Calculated band gap and ionisation energy of sheets that contain tellurium

Here the calculated band gap and ionisation energy are shown for 6 sheets that contain tellurium. The values come from LDA calculations carried out in SIESTA 5.4.2. The calculations start from structures that were relaxed earlier with r2SCAN+D3(BJ).

```
crystal          form  band gap (eV)  ionisation energy (eV)
GaTeCl   single layer            2.4                     6.7
In2TeSe      2 layers            0.9                     5.5
BiSbTe3  single layer            0.8                     5.4
CrGeTe3      2 layers            0.4                     5.2
CrSiTe3      2 layers            0.5                     5.2
InTe         3 layers            0.7                     5.0
```

In this table, a higher ionisation energy mostly goes along with a larger band gap. This does not hold for CrGeTe3 and InTe. Although CrGeTe3 has the higher ionisation energy of the two (5.2 eV against 5.0 eV), its band gap is smaller, at 0.4 eV against 0.7 eV. The highest ionisation energy in the table belongs to GaTeCl (6.7 eV), and the lowest to InTe (5.0 eV).